The following table holds calculated values. It gives the band gap, density and effective hole mass for 10 crystals that contain zinc. The calculations used HSE06 in VASP 6.6.1.

| crystal | band gap (eV) | density (g/cm³) | hole mass (mₑ) |
|---|---|---|---|
| ZnSiAsP (I2_12_12_1) | 1.87 | 4.1 | 0.28 |
| ZnSiSbP (I2_12_12_1) | 1.11 | 4.4 | 0.21 |
| ZnSiSbAs (I2_12_12_1) | 1.07 | 4.9 | 0.16 |
| ZnCdSn2Sb4 (I-4) | 0.31 | 5.7 | 0.05 |
| ZnIn2Se3S (Cm) | 1.92 | 5.0 | 0.39 |
| Zn4Ge2SnPbAs8 (C2) | 0.62 | 5.7 | 0.10 |
| MgZnCd2Te4 (Pm) | 1.94 | 5.2 | 0.33 |
| ZnCd3Te2SeS (Pm) | 0.82 | 5.4 | 0.25 |
| ZnHgSeS (P3m1) | 1.23 | 6.4 | 0.27 |
| Zn2GaCuS4 (I-42m) | 2.61 | 4.2 | 0.56 |

In most cases, the crystal with the larger band gap also has the larger effective hole mass. Compare ZnSiSbP with ZnCd3Te2SeS. The band gap is larger for ZnSiSbP (1.11 eV against 0.82 eV). The effective hole mass is smaller for ZnSiSbP (0.21 mₑ against 0.25 mₑ). This runs against the tendency. Zn2GaCuS4 has the largest effective hole mass in the table, at 0.56 mₑ. ZnCdSn2Sb4 has the smallest, at 0.05 mₑ.